### Computed minimum direct gap, effective hole mass and elastic constant C12 of crystals that contain aluminium

In the following table you will find 8 crystals that contain aluminium together with their minimum direct gap, effective hole mass and elastic constant C12. All of these numbers were calculated with PBE in Quantum ESPRESSO 7.5.

| crystal | minimum direct gap (eV) | hole mass (mₑ) | C12 (GPa) |
|---|---|---|---|
| Al2GaSbAs2 (I-4m2) | 0.8 | 0.13 | 20.22 |
| Al3As2P (I-4m2) | 1.8 | 0.26 | 27.70 |
| AlInP2 (P-4m2) | 1.5 | 0.24 | 31.32 |
| Al4Sb3As (P-43m) | 0.9 | 0.17 | 38.12 |
| Al4P3N (P-43m) | 0.6 | 0.41 | 72.52 |
| ScAlCu2O4 (P-3m1) | 2.3 | 1.78 | 85.38 |
| ScAl2In3N6 (P31m) | 1.2 | 0.54 | 109.25 |
| Y2ScAlN4 (R3m) | 1.2 | 0.41 | 125.34 |

I find the highest elastic constant C12 for Y2ScAlN4, 125.34 GPa, and the lowest for Al2GaSbAs2, 20.22 GPa. A higher elastic constant C12 usually goes with a larger effective hole mass here. Al4Sb3As and Al3As2P go against this: with 38.12 GPa against 27.70 GPa, Al4Sb3As has the higher elastic constant C12, while its effective hole mass (0.17 mₑ) is smaller than that of Al3As2P (0.26 mₑ). The tendency is likewise broken by Y2ScAlN4 and ScAlCu2O4: the elastic constant C12 is higher for Y2ScAlN4 (125.34 GPa) than for ScAlCu2O4 (85.38 GPa), but the effective hole mass is smaller for Y2ScAlN4 (0.41 mₑ) than for ScAlCu2O4 (1.78 mₑ).